## Calculated surface energy, work function, density of states near the Fermi level and mean nearest-neighbour distance of films that contain tungsten

Here we consider 9 films that contain tungsten and report their surface energy, work function, density of states near the Fermi level and mean nearest-neighbour distance, which were calculated at the PBE level with the unnamed code.

\begin{tabular}{lrrrrrr}
\hline
crystal & crystal structure & film & surface energy (J/m²) & work function (eV) & DOS within 0.2 eV of the Fermi level (states/eV per atom) & mean nearest-neighbour distance (Å) \\
\hline
TaW(010) & Cmmm & 9.3 Å & 2.691 & 4.737 & 0.8 & 2.747 \\
WMo(010) & Cmmm & 13.5 Å & 3.030 & 4.623 & 0.7 & 2.693 \\
W2Mo5(001) & C2/m & 10.5 Å & 3.186 & 3.835 & 0.9 & 2.632 \\
TaWMo2(010) & Cmm2 & 4.6 Å & 2.749 & 4.537 & 1.0 & 2.585 \\
W2MoSi4Ge2(010) & Imm2 & 9.8 Å & 2.170 & 4.799 & 0.6 & 2.584 \\
WMoSi4(100) & C2/m & 12.2 Å & 2.308 & 4.528 & 0.5 & 2.577 \\
Co3W(0001) & P6\_3/mmc & 6.1 Å & 2.748 & 5.059 & 1.0 & 2.481 \\
VW2N3(010) & Amm2 & 5.7 Å & 2.112 & 4.495 & 0.6 & 2.056 \\
HfWO4(010) & Pmn2\_1 & 9.8 Å & 1.038 & 5.087 & 0.3 & 1.974 \\
\hline
\end{tabular}

The surface energy ranges from 1.038 J/m² for HfWO4(010) to 3.186 J/m² for W2Mo5(001). A higher surface energy generally goes along with a higher density of states near the Fermi level in this set. Not every pair follows this pattern. Although WMo(010) has a higher surface energy than Co3W(0001), 3.030 J/m² versus 2.748 J/m², its density of states near the Fermi level of 0.7 states/eV per atom is lower than that of Co3W(0001), which is 1.0 states/eV per atom.